# Point defects in crystals that contain tellurium and their distance to the site's neighbours, change in volume per atom and substitution energy

For 7 point defects in crystals that contain tellurium we calculated the distance to the site's neighbours, change in volume per atom and substitution energy with MACE-MPA-0 in MACE, and the table collects those values.

```
crystal   crystal structure                      defect  mean distance to neighbours (Å)  change in volume (%)  substitution energy (eV)
GeTe                    R3m  Zn-doped, cell of 32 atoms                            3.162                   0.5                    -0.218
InCuTe2               I-42d  Zn-doped, cell of 32 atoms                            2.701                  -1.4                    -0.060
ZnHg2Te3                 Cm  As-doped, cell of 24 atoms                            2.596                  -2.1                     0.710
Cd5Te4Se                 Cm  Sb-doped, cell of 30 atoms                            2.797                   0.1                     1.102
RuTe2                  Pa-3   I-doped, cell of 24 atoms                            2.788                   0.6                     1.214
Sn2TeS3                Ima2   N-doped, cell of 24 atoms                            2.166                  -4.1                     2.339
K5Te3                  I4/m  As-doped, cell of 32 atoms                            3.659                  -0.1                     2.505
```

- There's a tendency here. Where the change in volume per atom is larger, the distance to the site's neighbours is usually larger as well.
- Against the trend, I-doped RuTe2 has a larger change in volume per atom than As-doped K5Te3, 0.6 % against -0.1 %, and a distance to the site's neighbours that is smaller, 2.788 Å against 3.659 Å.
- The distance to the site's neighbours spans from 2.166 Å for N-doped Sn2TeS3 up to 3.659 Å for As-doped K5Te3.

These are neutral defects. Their energies are given for exchanging atoms with the pure elements.